# Distance to the site's neighbours, change in volume per atom and substitution energy of indium-doped crystals

Listed below are 10 indium-doped crystals together with their distance to the site's neighbours, change in volume per atom and substitution energy. The values come from r2SCAN calculations performed in the unnamed plane-wave code.

```
crystal      crystal structure                      defect  mean distance to neighbours (Å)  change in volume (%)  substitution energy (eV)
ZrHf3O8                  P-42m  In-doped, cell of 48 atoms                            2.101                   0.7                       8.3
VSiC2                     P3m1  In-doped, cell of 32 atoms                            2.146                   2.9                       3.0
ZrO2                    Pca2_1  In-doped, cell of 24 atoms                            2.235                   1.1                       8.1
BaSrSi4                  P-3m1  In-doped, cell of 24 atoms                            2.568                   2.4                       0.2
GaAs               zinc blende  In-doped, cell of 54 atoms                            2.586                   0.9                       0.3
Al3Ga4As5P2                R3m  In-doped, cell of 42 atoms                            2.586                   1.1                       0.4
GeSe2                    I-42d  In-doped, cell of 48 atoms                            2.589                  −0.1                       0.3
Si7Ge                       R3  In-doped, cell of 32 atoms                            2.600                   1.1                       0.7
CuAgHgGeTe4                I-4  In-doped, cell of 32 atoms                            2.792                   1.0                      −0.8
Sn3PbTe4                  Cmmm  In-doped, cell of 32 atoms                            3.161                  −0.5                      −0.1
```

A higher substitution energy usually goes with a smaller distance to the site's neighbours in this table. In-doped Si7Ge and In-doped BaSrSi4 run counter to this tendency. In-doped Si7Ge has the higher substitution energy of the two, 0.7 eV against 0.2 eV, but a larger distance to the site's neighbours, 2.600 Å against 2.568 Å. The largest distance to the site's neighbours in the table belongs to In-doped Sn3PbTe4 (3.161 Å), and the smallest to In-doped ZrHf3O8 (2.101 Å).

Only neutral defects are treated, and the energies assume that atoms are exchanged with the pure elements.